Below are 6 crystals of space group R3m with their Debye temperature, elastic constant C33, elastic constant C12 and volume per atom. I computed every value in VASP at the PBE level.

\begin{tabular}{lrrrr}
\hline
crystal & elastic Debye temperature (K) & C33 (GPa) & C12 (GPa) & volume per atom (Å³) \\
\hline
Mg2AsI & 164 & 12.6 & 27.3 & 33.1 \\
AlIn4As4P & 264 & 104.4 & 34.7 & 27.7 \\
Ga2AsP & 370 & 144.8 & 37.5 & 22.3 \\
Al4InP5 & 459 & 153.9 & 48.6 & 21.9 \\
GaBSbP & 431 & 196.0 & 39.7 & 19.7 \\
Ga2CS & 425 & 101.2 & 52.7 & 16.6 \\
\hline
\end{tabular}

The volume per atom and the elastic constant C12 tend to run against each other: where the volume per atom is larger, the elastic constant C12 is mostly lower. Against this tendency, the elastic constant C12 of Al4InP5 (48.6 GPa) is higher than that of GaBSbP (39.7 GPa), although Al4InP5 has a larger volume per atom (21.9 Å³ against 19.7 Å³). In this table Mg2AsI reaches the largest volume per atom, 33.1 Å³, while Ga2CS has the smallest volume per atom, 16.6 Å³.